The table below lists the distance to the site's neighbours and maximum atomic spin moment of 14 point defects in crystals that contain molybdenum. All values were calculated with PBE in Quantum ESPRESSO 7.5.

```
crystal    crystal structure                                                                defect  mean distance to neighbours (Å)  max. spin moment of an atom (μB)
RuMo                 WC type                                            Fe-doped, cell of 36 atoms                             2.73                             1.622
Al5CuWMo              P4/mmm                                            Mn-doped, cell of 32 atoms                             2.66                             1.818
MoSi2                   Fmmm  Mn-doped, +0.75% biaxial strain in the (110) plane, cell of 27 atoms                             2.60                             0.668
MoO2                P4_2/mnm                                            Ta-doped, cell of 24 atoms                             2.01                             1.220
NiMoSi          half-Heusler                                                                25% Co                             2.41                             0.707
TaCrMoC3                P3m1                         25% V, +1% biaxial strain in the (0001) plane                             2.17                             1.568
CoMoSi          half-Heusler                                                              12.5% Al                             2.47                             0.328
MoSeS                      –                                                       14.3% Cl, sheet                             2.53                             0.200
TiMoN2                  P3m1                                                                 25% P                             2.46                             0.003
WMoO6                   P4mm                                                               4.17% N                             1.80                             0.411
Li2ZrMoO6                 R3                                            Co-doped, cell of 40 atoms                             2.06                             2.296
Ca2WMoO8                  C2                                                               6.25% N                             1.85                             0.501
Ba2FeMoO6              Fm-3m                                             V-doped, cell of 40 atoms                             1.95                             3.629
Ti3CoRuMo               P4mm                     16.7% Ta, +0.5% biaxial strain in the (001) plane                             2.72                             0.494
```

There is no clear connection here between the distance to the site's neighbours and the maximum atomic spin moment. Looking at the maximum atomic spin moment column, V-doped Ba2FeMoO6 comes out on top with 3.629 μB and TiMoN2 with 25% P at the bottom with 0.003 μB.